# A computational survey of surface energy and mean nearest-neighbour distance in films with (110) faces

I calculated the surface energy and mean nearest-neighbour distance of 16 films with (110) faces with EAM in LAMMPS and list the results in the table below.

| crystal | crystal structure | film | surface energy (J/m²) | mean nearest-neighbour distance (Å) |
|---|---|---|---|---|
| Al(110) | fcc | 7.1 Å | 1.04 | 2.8085 |
| Al4Cu(110) | I4/mmm | 6.0 Å | 1.08 | 2.6171 |
| TiTaAl8(110) | P2/m | 5.1 Å | 1.09 | 2.7018 |
| Al3Ag(110) | P2/c | 14.3 Å | 1.12 | 2.8069 |
| TiAl(110) | P4/mmm | 14.0 Å | 1.18 | 2.8113 |
| Zr2Cu(110) | I4/mmm | 4.5 Å | 1.26 | 2.7421 |
| Ti2Ag(110) | I4/mmm | 10.4 Å | 1.27 | 2.8806 |
| AuPd(110) | P4/mmm | 8.0 Å | 1.32 | 2.7490 |
| Fe2CoAu(110) | Pmmm | 8.5 Å | 1.43 | 2.5183 |
| AlPt(110) | P4/mmm | 6.8 Å | 1.51 | 2.6541 |
| NiPd(110) | P4/mmm | 7.5 Å | 1.64 | 2.5867 |
| Fe4Ni(110) | I4/m | 13.5 Å | 1.76 | 2.4561 |
| CoNiCu(110) | I4mm | 5.2 Å | 1.81 | 2.4868 |
| FeCo2Ni3(110) | P4mm | 3.5 Å | 1.93 | 2.4861 |
| TaWMo(110) | I4mm | 11.2 Å | 2.23 | 2.7337 |
| AlCo(110) | CsCl type | 16.2 Å | 2.84 | 2.4078 |

A higher surface energy mostly goes along with a smaller mean nearest-neighbour distance in this set. An exception: Ti2Ag(110) has a higher surface energy than Al4Cu(110) (1.27 J/m² against 1.08 J/m²), yet its mean nearest-neighbour distance of 2.8806 Å is larger than the 2.6171 Å of Al4Cu(110).